Band gap, density and volume per atom of crystals that contain sodium

The table lists the band gap, density and volume per atom of 15 crystals that contain sodium, as calculated with optB86b-vdW in VASP 6.6.1. Values of the mean atomic mass derive from the formula rather than from the calculations.

```
crystal    structure  band gap (eV)  density (g/cm³)  mean atomic mass (u)  volume per atom (Å³)
NaCSN            R3m          3.609             1.75                    20                 19.27
NaCNO            R3m          4.454             1.94                    16                 13.91
NaHF2           R-3m          6.980             2.17                    15                 11.88
Na3ClO         Pm-3m          2.151             2.21                    24                 18.10
Na3As       P6_3/mmc          0.161             2.41                    36                 24.81
NaSeCN           R3m          2.946             2.50                    32                 21.28
Na2MgSn     P6_3/mmc          0.000             2.86                    47                 27.41
NaMgAs        P4/nmm          1.065             2.96                    41                 22.86
KNaAl2Ge2       P4mm          0.000             3.04                    44                 23.76
Na3Bi       P6_3/mmc          0.000             3.77                    69                 30.65
Na2CdSn     P6_3/mmc          0.000             4.24                    69                 27.15
NaNbO3           R-3          4.070             4.24                    33                 12.82
NaTiBrN          R3m          0.000             4.26                    41                 16.06
NaZnSb        P4/nmm          0.000             4.78                    70                 24.31
Na2SnPb     P6_3/mmc          0.000             5.05                    93                 30.58
```

A tendency is seen for the mean atomic mass to be higher in crystals whose volume per atom is larger. This does not hold for NaCSN and NaNbO3. The volume per atom of NaCSN is larger, 19.27 Å³ against 12.82 Å³, while its mean atomic mass is lower, 20 u against 33 u. A mean volume per atom of 28.38 Å³ is found for the 3 crystals that contain tin, compared with 19.98 Å³ for the rest.